**Fermi velocity and density of states near the Fermi level of crystals of space group P-6m2**

Below are the Fermi velocity and density of states near the Fermi level for 8 crystals of space group P-6m2, calculated with PW91 as implemented in GPAW. Before these calculations, all structures had been relaxed with PBE. The mean atomic mass column comes straight from the chemical formula rather than from the calculations.

```
crystal  mean atomic mass (u)  mean Fermi velocity (×10⁵ m/s)  DOS within 0.2 eV of the Fermi level (states/eV per atom)
ZrVN2                   42.55                            3.49                                                      0.657
Fe2CoPd                 69.26                            2.27                                                      1.257
CoNi2Pd                 70.68                            2.70                                                      1.268
Fe2TeSe                 79.57                            1.16                                                      1.355
Zn2TeSe                 84.33                            5.00                                                      0.229
HfWN2                   97.59                            2.65                                                      0.292
Cd2TeSe                107.85                            3.70                                                      0.158
Mn2BiSb                110.15                            5.00                                                      0.532
```

The density of states near the Fermi level is highest for Fe2TeSe, at 1.355 states/eV per atom, and lowest for Cd2TeSe, at 0.158 states/eV per atom. Crystals with a higher density of states near the Fermi level tend to have a lower Fermi velocity, though the trend is not strict. One pair that goes against the trend is ZrVN2 and HfWN2. The density of states near the Fermi level is 0.657 states/eV per atom for ZrVN2 and 0.292 states/eV per atom for HfWN2, while the Fermi velocity is 3.49 ×10⁵ m/s and 2.65 ×10⁵ m/s, so the Fermi velocity of ZrVN2 is higher despite its higher density of states near the Fermi level.